## Distance to the site's neighbours and change in volume per atom of magnesium-doped crystals that contain nitrogen

In this experiment 15 magnesium-doped crystals that contain nitrogen were calculated with MACE-MPA-0 in MACE, and their distance to the site's neighbours and change in volume per atom are set out below.

| crystal | crystal structure | defect | mean distance to neighbours (Å) | change in volume (%) |
|---|---|---|---|---|
| Li3N | P6/mmm | Mg-doped, +1% biaxial strain in the (0001) plane, cell of 32 atoms | 1.974 | 0.838 |
| Sc3InN4 | Pmm2 | Mg-doped, +2% biaxial strain in the (001) plane, cell of 32 atoms | 2.231 | -0.191 |
| AlBN2 | P3m1 | Mg-doped, cell of 36 atoms | 1.926 | 1.170 |
| MoN | P6_3mc | Mg-doped, cell of 48 atoms | 2.158 | 0.465 |
| AlN | zinc blende | Mg-doped, cell of 32 atoms | 2.044 | 0.175 |
| Zn4Si3GeN8 | P-4 | Mg-doped, cell of 32 atoms | 2.083 | 0.384 |
| GaIn5N6 | P3m1 | Mg-doped, cell of 36 atoms | 2.126 | -0.723 |
| Al2PN | R3m | Mg-doped, cell of 28 atoms | 2.042 | -0.248 |
| GaN | wurtzite | Mg-doped, cell of 36 atoms | 2.063 | 0.702 |
| AlGaIn2N4 | Pm | Mg-doped, cell of 32 atoms | 2.162 | 2.074 |
| AlGa3P2N2 | P3m1 | Mg-doped, cell of 32 atoms | 2.199 | 0.877 |
| Hf3N4 | I-43d | Mg-doped, cell of 56 atoms | 2.362 | -0.086 |
| ScGaN2 | R-3m | Mg-doped, cell of 28 atoms | 2.226 | 0.553 |
| ScAl2In3N6 | P31m | Mg-doped, cell of 36 atoms | 2.093 | -0.876 |
| Ga2InN3 | P3m1 | Mg-doped, cell of 24 atoms | 2.060 | -1.587 |

The distance to the site's neighbours and the change in volume per atom show no evident connection here. Of the crystals in the table, Mg-doped Hf3N4 has the largest distance to the site's neighbours, at 2.362 Å, and Mg-doped AlBN2 the smallest, at 1.926 Å. For Mg-doped GaN and Mg-doped Ga2InN3 the distance to the site's neighbours is nearly equal (2.063 Å, 2.060 Å), while the change in volume per atom differs markedly (0.702 %, -1.587 %).